Films that contain zirconium: mean nearest-neighbour distance and surface energy

8 films that contain zirconium with their mean nearest-neighbour distance and surface energy, calculated with PET-MAD-S 1.6 in UPET 0.3.1.

| crystal | crystal structure | film | mean nearest-neighbour distance (Å) | surface energy (J/m²) |
|---|---|---|---|---|
| ZrTiSi2(010) | Pmc2_1 | 10.4 Å | 2.5057 | 2.4 |
| ZrInCN(110) | P4/mmm | 4.6 Å | 2.1637 | 0.8 |
| Zr3Hf(0001) | P6_3/mmc | 10.2 Å | 3.0585 | 1.9 |
| Zr3CN2(010) | Immm | 9.3 Å | 2.2312 | 1.6 |
| Zr2SiGe(100) | Pmn2_1 | 3.8 Å | 2.6086 | 1.7 |
| ZrSi(100) | Pnma | 6.9 Å | 2.5571 | 2.6 |
| ZrZnN2(11-20) | P3m1 | 8.2 Å | 1.9650 | 1.6 |
| ZrC(001) | rock salt | 14.1 Å | 2.3137 | 1.8 |

Mean nearest-neighbour distance and surface energy tend to rise together in this table. Zr3Hf(0001) and ZrSi(100) go against this. Zr3Hf(0001) has the larger mean nearest-neighbour distance (3.0585 Å against 2.5571 Å) but a lower surface energy (1.9 J/m² against 2.6 J/m²). Mean nearest-neighbour distance ranges from 1.9650 Å for ZrZnN2(11-20) to 3.0585 Å for Zr3Hf(0001).